## Table of layer spacing, energy above the bulk and mean nearest-neighbour distance for sheets that contain niobium

This entry records layer spacing, energy above the bulk and mean nearest-neighbour distance of 7 sheets that contain niobium. The values were calculated with PBE+D3(BJ), using the unnamed code.

| crystal | form | layer spacing (Å) | energy above the bulk (J/m²) | mean nearest-neighbour distance (Å) |
|---|---|---|---|---|
| NbO2 | 2 layers | 4.904 | 0.5 | 2.0765 |
| NbIr2BiS8 | 2 layers | 5.576 | 0.5 | 2.4194 |
| TaNbWS6 | 2 layers | 5.951 | 0.6 | 2.4371 |
| NbS2 | 2 layers | 5.803 | 0.6 | 2.4684 |
| Nb2TeS3 | 3 layers | 6.399 | 0.6 | 2.5126 |
| NbMoSe4 | 4 layers | 6.278 | 0.6 | 2.5462 |
| NaLiNb2Br12 | 2 layers | 9.918 | 0.3 | 2.5517 |

Where the layer spacing was larger, the mean nearest-neighbour distance was mostly larger too. TaNbWS6 and NbS2 did not fit the tendency. TaNbWS6 had the larger layer spacing, 5.951 Å against 5.803 Å, and still the smaller mean nearest-neighbour distance, 2.4371 Å against 2.4684 Å. The largest layer spacing was found for NaLiNb2Br12, at 9.918 Å. The smallest layer spacing was that of NbO2, at 4.904 Å.